This data set lists the Young's modulus and transverse speed of sound of 12 crystals of two elements, all calculated with PBEsol in the unnamed code.

| crystal | structure | Young's modulus (GPa) | transverse speed of sound (km/s) |
|---|---|---|---|
| SnC7 | P-43m | 494 | 6.2 |
| TaSi2 | Fddd | 298 | 3.6 |
| MnS | rock salt | 110 | 3.1 |
| YS | rock salt | 124 | 3.1 |
| CeS | rock salt | 139 | 2.9 |
| LaS | rock salt | 112 | 2.7 |
| InAs | zinc blende | 69 | 2.2 |
| PbS | rock salt | 84 | 2.1 |
| RhSn2 | fluorite | 93 | 2.0 |
| PbSe | rock salt | 77 | 1.9 |
| AuSn | NiAs type | 64 | 1.4 |
| Ga3In5 | Fmmm | 24 | 1.1 |

In most cases, a crystal whose transverse speed of sound is higher also has a Young's modulus that is higher, although there are exceptions. Compare InAs with RhSn2. Although InAs has the higher transverse speed of sound (2.2 km/s, against 2.0 km/s for RhSn2), its Young's modulus of 69 GPa is lower than the 93 GPa of RhSn2. Of all crystals in the table, SnC7 has the highest Young's modulus (494 GPa) and Ga3In5 the lowest (24 GPa).